Calculations with PET-OMat-S in UPET supply the change in volume per atom and distance to the site's neighbours of the 12 ruthenium-doped crystals shown below.

```
crystal     crystal structure                      defect  change in volume (%)  mean distance to neighbours (Å)
Ti                        hcp  Ru-doped, cell of 36 atoms                 -0.88                             2.88
TiCo3Rh3Mo               P4mm  Ru-doped, cell of 32 atoms                  0.92                             2.64
In4Sb3As                 P3m1  Ru-doped, cell of 32 atoms                 -1.76                             2.53
MnFeCo6                  Pmm2  Ru-doped, cell of 32 atoms                  1.28                             2.52
Co3NiSi8                Pm-3m  Ru-doped, cell of 48 atoms                  1.48                             2.41
CaFe2As2               I4/mmm  Ru-doped, cell of 25 atoms                  1.40                             2.40
Cu2ZnSnSe4                I-4  Ru-doped, cell of 32 atoms                 -2.27                             2.40
NiSi2                fluorite  Ru-doped, cell of 24 atoms                  1.62                             2.40
MoN                    P6_3mc  Ru-doped, cell of 32 atoms                 -0.30                             2.19
MnFe2O4                spinel  Ru-doped, cell of 28 atoms                  0.22                             2.05
RhBO3                    R-3c  Ru-doped, cell of 40 atoms                  0.20                             2.05
RbOs2O6                 Fd-3m  Ru-doped, cell of 36 atoms                 -0.28                             1.95
```

The change in volume per atom and the distance to the site's neighbours do not appear to be related in any systematic way here.